Results for crystals of space group C2/c: minimum direct gaps

The table below holds the minimum direct gaps of 7 crystals of space group C2/c, obtained from TASK calculations performed in VASP 6.6.1. The crystal structures were relaxed beforehand with HSE06+D3. The mean atomic mass requires no calculation, as the formula determines it.

| crystal | mean atomic mass (u) | minimum direct gap (eV) |
|---|---|---|
| PbF4 | 56.6 | 2.0 |
| RuO4 | 33.0 | 3.3 |
| FeC5O5 | 17.8 | 4.5 |
| SnF4 | 38.9 | 4.6 |
| GeF4 | 29.7 | 8.5 |
| SiF4 | 20.8 | 11.8 |
| CF4 | 17.6 | 13.4 |

- The largest minimum direct gap belongs to CF4 (13.4 eV), the smallest to PbF4 (2.0 eV).
- Crystals with a higher mean atomic mass tend to have a smaller minimum direct gap.
- GeF4 departs from this trend: its mean atomic mass of 29.7 u exceeds the 17.8 u of FeC5O5, yet its minimum direct gap of 8.5 eV is larger than the 4.5 eV of FeC5O5.